Computed work function, mean nearest-neighbour distance and surface energy for a set of films with (101) faces

The following values of work function, mean nearest-neighbour distance and surface energy for 13 films with (101) faces are calculated, not measured. The calculations used r2SCAN as implemented in the unnamed code.

| crystal | crystal structure | film | work function (eV) | mean nearest-neighbour distance (Å) | surface energy (J/m²) |
|---|---|---|---|---|---|
| Zr2Ni(101) | I4/mcm | 8.0 Å | 3.49 | 2.600 | 1.864 |
| V5S4(101) | I4/m | 5.9 Å | 3.84 | 2.294 | 1.595 |
| VO2(101) | rutile | 4.8 Å | 5.36 | 1.769 | 1.001 |
| La2BiTe(101) | I4_1/amd | 11.6 Å | 3.20 | 3.176 | 0.756 |
| Nb8Ru(101) | I4/mmm | 12.3 Å | 3.62 | 2.683 | 2.626 |
| Mg2TaPt3(101) | P4/mmm | 11.1 Å | 4.22 | 2.694 | 1.898 |
| In2Ag(101) | I4/mcm | 8.9 Å | 4.06 | 2.869 | 0.508 |
| Nb8Au(101) | I4/mmm | 6.4 Å | 3.69 | 2.679 | 2.492 |
| Th2Ga(101) | I4/mcm | 9.1 Å | 3.13 | 3.050 | 1.263 |
| Mg2Pt(101) | I4/mcm | 14.7 Å | 3.85 | 2.656 | 1.231 |
| Y2BiO2(101) | I4/mmm | 11.1 Å | 2.17 | 2.400 | 0.991 |
| V8Pt(101) | I4/mmm | 5.7 Å | 3.83 | 2.422 | 2.901 |
| Ti2N(101) | I4_1/amd | 11.2 Å | 2.80 | 2.012 | 2.620 |

In terms of mean nearest-neighbour distance, La2BiTe(101) comes top with 3.176 Å and VO2(101) bottom with 1.769 Å. Within this set, the surface energy and the mean nearest-neighbour distance vary largely independently of each other. Nb8Ru(101) and Ti2N(101) are well matched in surface energy (2.626 J/m², 2.620 J/m²) yet far apart in mean nearest-neighbour distance (2.683 Å, 2.012 Å).